**Results for crystals of space group P4_2/nmc: lattice parameter c, density, Poisson's ratio and elastic constant C12**

Using the unnamed code at the r2SCAN+D3(BJ) level, we calculated the lattice parameter c, density, Poisson's ratio and elastic constant C12 of 7 crystals of space group P4_2/nmc. The values are listed below.

| crystal | c (Å) | density (g/cm³) | Poisson's ratio | C12 (GPa) |
|---|---|---|---|---|
| SiS2 | 11.06 | 2.46 | 0.2456 | −8.78 |
| GeS2 | 11.02 | 3.41 | 0.2607 | −3.05 |
| ZnI2 | 12.57 | 4.89 | 0.2670 | 1.32 |
| MgI2 | 12.82 | 3.83 | 0.2966 | 1.74 |
| SnS2 | 11.00 | 3.91 | 0.2811 | 3.53 |
| HgI2 | 12.56 | 6.15 | 0.3265 | 4.50 |
| CuI2 | 12.25 | 5.49 | 0.3389 | 15.13 |

The elastic constant C12 and the Poisson's ratio broadly move together. A crystal with a higher elastic constant C12 will usually have a higher Poisson's ratio, though not always. SnS2 and MgI2 go against this tendency. The elastic constant C12 is higher for SnS2 (3.53 GPa) than for MgI2 (1.74 GPa), whereas the Poisson's ratio of SnS2, 0.2811, is lower than that of MgI2, 0.2966. The series SiS2 0.2456, GeS2 0.2607, SnS2 0.2811 differs in one element only, taken successively down its group. Along it, the Poisson's ratio rises each time.